Crystals that contain potassium: density, volume per atom and band gap

We report here the density, volume per atom and band gap of 11 crystals that contain potassium, as calculated at the PBEsol level in SIESTA.

```
crystal,density (g/cm³),volume per atom (Å³),band gap (eV)
K3Li (Fm-3m),0.982,52.512,0.000
KSb2 (cubic Laves),4.871,32.117,0.000
KN3 (I4/mcm),1.232,27.332,0.000
K2TiSb2S6 (P-3),3.347,25.343,0.692
KN2 (I4/mmm),2.105,17.648,0.000
KAlO2 (Fd-3m),2.510,16.219,2.924
KHO (R3m),2.156,14.403,3.484
KLaZrSnO6 (I-4),5.918,13.578,3.475
KLaTa2O6 (P4/mmm),8.163,12.936,0.000
KTaO2 (P6_3/mmc),8.461,12.366,1.027
KLaRu2O6 (P4/mmm),6.585,12.006,0.000
```

At 52.512 Å³, the volume per atom of K3Li is the largest in the set. The smallest value, 12.006 Å³, belongs to KLaRu2O6. Broadly speaking, the density and the volume per atom move in opposite directions: where the former is higher, the latter is usually smaller. This tendency is not without exceptions. KSb2 has a higher density than KN2 (4.871 g/cm³ against 2.105 g/cm³), yet its volume per atom is larger (32.117 Å³ against 17.648 Å³). The higher density of KSb2 compared with KN2, despite its larger volume per atom, is explained by its mean atomic mass: 94 u as opposed to 22 u. Separating the table into the 6 crystals that contain oxygen and the others gives mean volumes per atom of 13.585 Å³ and 30.990 Å³ respectively.

It is well established that PBEsol tends to underestimate band gaps relative to measurement.